For 15 crystals of space group P-43m, the table gives the isotopically pure lattice thermal conductivity at 300 K and density. These are calculated values, obtained with PET-OMat-S+D3(BJ) in UPET.

| crystal | lattice thermal conductivity at 300 K, single isotopes (W/(m K)) | density (g/cm³) |
|---|---|---|
| ZnCd3Te4 | 3.95 | 5.748 |
| Ga3InSb4 | 11.89 | 5.557 |
| Ga3InP4 | 53.11 | 4.331 |
| In4AsP3 | 38.01 | 4.949 |
| In4BiP3 | 6.80 | 5.547 |
| Mg3ZnTe4 | 7.88 | 4.232 |
| MgZn3Te4 | 11.04 | 5.165 |
| Zn3CdTe4 | 6.90 | 5.716 |
| Ga3InAs4 | 17.89 | 5.318 |
| BeCd3Se4 | 5.04 | 5.467 |
| Mg3HgSe4 | 2.37 | 4.580 |
| In4SbP3 | 15.51 | 5.034 |
| Be3CdSe4 | 12.76 | 4.860 |
| Mg3CdSe4 | 6.64 | 3.920 |
| Mg3PbSe4 | 0.79 | 4.268 |

For these crystals, the isotopically pure lattice thermal conductivity at 300 K does not rise or fall in any regular way with the density. Of all the crystals in the table, ZnCd3Te4 has the highest density, 5.748 g/cm³, and Mg3CdSe4 the lowest, 3.920 g/cm³.